The table below lists the maximum zone-centre phonon frequency without LO shift and elastic constant C33 of 9 crystals that contain selenium, all calculated with LDA in Quantum ESPRESSO 7.5.

```
crystal,"max. phonon at Γ, no LO shift (cm⁻¹)",C33 (GPa)
Be3CdSe3S (R3m),543.9,142.51
Hg2SeS (P3m1),253.6,95.83
ZrSe2 (CdI2 type),253.5,53.56
MgZn2Se3 (P3m1),320.2,114.17
Be2TeSe (I-42d),585.2,120.81
Sn3TeSe2 (P-3m1),155.0,78.31
BeCd2Te2Se (P3m1),482.8,105.64
ZrHfSe4 (P-3m1),260.6,49.72
Cu2HgSiSe4 (I-42m),407.8,93.14
```

A higher maximum zone-centre phonon frequency without LO shift generally goes with a higher elastic constant C33 here, although individual crystals may not follow it. ZrHfSe4 and Sn3TeSe2 do not fit the pattern. The maximum zone-centre phonon frequency without LO shift of ZrHfSe4, 260.6 cm⁻¹, is higher than that of Sn3TeSe2, 155.0 cm⁻¹, but its elastic constant C33 is lower: 49.72 GPa versus 78.31 GPa. The highest elastic constant C33 in the table belongs to Be3CdSe3S, at 142.51 GPa, and the lowest elastic constant C33 to ZrHfSe4, at 49.72 GPa. Hg2SeS and ZrSe2 have nearly the same maximum zone-centre phonon frequency without LO shift, 253.6 cm⁻¹ and 253.5 cm⁻¹, yet their elastic constants C33 differ clearly: 95.83 GPa against 53.56 GPa. Among the 3 crystals that contain beryllium, the mean elastic constant C33 is 122.99 GPa, compared with 80.79 GPa among the others.